Listed below are the volume per atom, shear modulus and elastic constant C33 of 14 crystals of four elements. All values were calculated with SevenNet-l3i5 using SevenNet 0.13.0. It cannot be concluded from these calculations that all of the crystals can be made. Several exist only on paper.

| crystal | structure | volume per atom (Å³) | shear modulus (GPa) | C33 (GPa) |
|---|---|---|---|---|
| Al2AgAuO4 | P-6m2 | 11.471 | 56.5 | 399 |
| Nb4BPO2 | P-3m1 | 12.366 | 68.5 | 393 |
| TiCo6SiGe5 | P-6m2 | 12.770 | 68.4 | 371 |
| Y2ScBN4 | I4/mmm | 12.531 | 76.9 | 330 |
| HfAl2PbO6 | P-3m1 | 12.461 | 53.1 | 286 |
| Sr2NbPO6 | P4/mmm | 12.563 | 74.9 | 282 |
| NiCuIrRu | P4mm | 12.965 | 81.7 | 241 |
| AlCoNiCu | I-4m2 | 11.569 | 63.5 | 224 |
| CoNi2SO6 | R3 | 9.703 | 44.0 | 207 |
| VCoNiSi6 | I4mm | 13.816 | 37.0 | 189 |
| Mn2Cu2AsP | P4mm | 13.017 | 43.8 | 176 |
| TlBiSeO | P4/mmm | 23.619 | 19.9 | 131 |
| Mn3Zn2CdTe6 | P312 | 24.943 | 10.1 | 61 |
| SnPb2TeSe2 | P-3m1 | 30.891 | 21.6 | 60 |

Crystals with a higher shear modulus tend to have a higher elastic constant C33 as well. An exception is NiCuIrRu: its shear modulus is higher than that of Al2AgAuO4 (81.7 GPa against 56.5 GPa), yet its elastic constant C33 is lower (241 GPa against 399 GPa). NiCuIrRu has the highest shear modulus of the table, 81.7 GPa, and Mn3Zn2CdTe6 the lowest, 10.1 GPa.